Listed below are the change in volume per atom and distance to the site's neighbours of 15 tellurium-doped crystals, as obtained from calculations at the r2SCAN level with the unnamed code.

```
crystal   crystal structure                      defect  change in volume (%)  mean distance to neighbours (Å)
In2Ge2O7              Fd-3m  Te-doped, cell of 44 atoms                  6.60                           2.4360
ScS               rock salt  Te-doped, cell of 32 atoms                  2.86                           2.8243
GaIn3As4                R3m  Te-doped, cell of 32 atoms                  2.45                           2.8202
ThSeO                P4/nmm  Te-doped, cell of 24 atoms                  2.03                           3.3326
NaCrSe2                R-3m  Te-doped, cell of 28 atoms                  1.94                           2.7134
Al2SbAs                P3m1  Te-doped, cell of 36 atoms                  1.71                           2.7630
BiAsSe                 Pnma  Te-doped, cell of 24 atoms                  1.59                           2.8567
Cu3AsSe4              I-42m  Te-doped, cell of 32 atoms                  1.47                           2.5535
Nb3Se4               P6_3/m  Te-doped, cell of 42 atoms                  1.37                           2.8314
CdGeP2                I-42d  Te-doped, cell of 40 atoms                  1.25                           2.7797
Ga2Se2S                Imm2  Te-doped, cell of 45 atoms                  1.20                           2.6127
ZnGeSb2               I-42d  Te-doped, cell of 32 atoms                  1.15                           2.7367
GeSe2                 I-42d  Te-doped, cell of 48 atoms                  0.95                           2.5651
In2SbAs                P3m1  Te-doped, cell of 36 atoms                  0.84                           2.9266
Cs2SnCl6              Fm-3m  Te-doped, cell of 36 atoms                  0.52                           2.5578
```

Of all entries, Te-doped In2Ge2O7 has the largest change in volume per atom and Te-doped Cs2SnCl6 the smallest change in volume per atom, at 6.60 % and 0.52 % respectively. For the crystals listed, distance to the site's neighbours and change in volume per atom appear to be unrelated, at least in any clear way. The 3 crystals that contain indium have a mean change in volume per atom of 3.30 %, compared with 1.50 % for the remaining ones.